For 6 crystals that contain gallium we calculated the density and volume per atom with PET-MAD-S 1.6, running UPET 0.3.1, and the results are summarised below.

| crystal | structure | density (g/cm³) | volume per atom (Å³) |
|---|---|---|---|
| GaCuTe2 | R3m | 5.844 | 27.60 |
| Ga2AsP | Cm | 4.742 | 21.48 |
| Ga3BP4 | P-43m | 4.016 | 17.77 |
| Zn2GaCuS4 | I-42m | 4.261 | 19.11 |
| GaInP2 | P4/mmm | 5.418 | 18.89 |
| GaInTeSe | Fmmm | 5.651 | 28.73 |

GaInTeSe has the largest volume per atom in the table (28.73 Å³), and Ga3BP4 the smallest volume per atom (17.77 Å³). In most cases a crystal with a larger volume per atom also has a higher density. One exception is Ga2AsP, whose volume per atom of 21.48 Å³ is larger than the 18.89 Å³ of GaInP2, whilst its density, 4.742 g/cm³, is lower than 5.418 g/cm³. The density follows from the mean atomic mass over the volume per atom, times 1.6605 to convert from u per Å³ to g/cm³. The mean volume per atom is 19.38 Å³ for the 3 crystals that contain phosphorus and 25.15 Å³ for the others.